Electron affinity, ionisation energy and band gap of films that contain lanthanum from calculation

For 15 films that contain lanthanum, the electron affinity, ionisation energy and band gap listed here were calculated with HSE06, using VASP 6.6.1. Structural relaxation preceded these calculations and was done with PBEsol.

| crystal | crystal structure | film | electron affinity (eV) | ionisation energy (eV) | band gap (eV) |
|---|---|---|---|---|---|
| LaTaSi2O8(100) | I-4m2 | 3.4 Å | 4.46 | 7.74 | 3.3 |
| LaTeF(100) | P4/nmm | 6.4 Å | 2.91 | 4.51 | 1.6 |
| LaCl3(0001) | P6_3/m | 6.5 Å | 2.24 | 7.67 | 5.4 |
| La2Zn2BiSbO2(100) | – | 8 Å, Bi at the surface | 2.20 | 3.07 | 0.9 |
| LaZnSbO(100) | – | 8 Å, Sb at the surface | 2.08 | 3.30 | 1.2 |
| LaYSc2O6(010) | Cm | 3.5 Å | 1.91 | 6.15 | 4.2 |
| La2Zn2SbAsO2(100) | – | 8 Å, As at the surface | 1.75 | 3.21 | 1.5 |
| La2Zn2SbPO2(100) | – | 8 Å, P at the surface | 1.68 | 3.09 | 1.4 |
| La2ScInO6(010) | P2_1/c | 5.7 Å | 1.59 | 5.81 | 4.2 |
| RbLaS2(11-20) | R-3m | 8.5 Å | 1.44 | 4.92 | 3.5 |
| KLaTiO4(100) | P4/nmm | 9.5 Å | 1.33 | 5.42 | 4.1 |
| La2YCu3O6(110) | C2/m | 10.8 Å | 1.30 | 4.91 | 3.6 |
| LaTaO4(001) | P2_1/c | 11.5 Å | 1.25 | 6.67 | 5.4 |
| La2O3(001) | P-3m1 | 18.1 Å | 1.06 | 6.41 | 5.3 |
| LaGdO3(11-20) | – | 7 Å, La at the surface | 0.95 | 4.51 | 3.6 |

Between La2Zn2BiSbO2(100) and LaTaSi2O8(100) lies the full spread in ionisation energy, from 3.07 eV to 7.74 eV. As a rule, the band gap tends to be larger where the ionisation energy is higher. One exception is LaTaSi2O8(100): its ionisation energy is higher than that of La2ScInO6(010) (7.74 eV against 5.81 eV), yet its band gap, 3.3 eV, is smaller than that of La2ScInO6(010), 4.2 eV.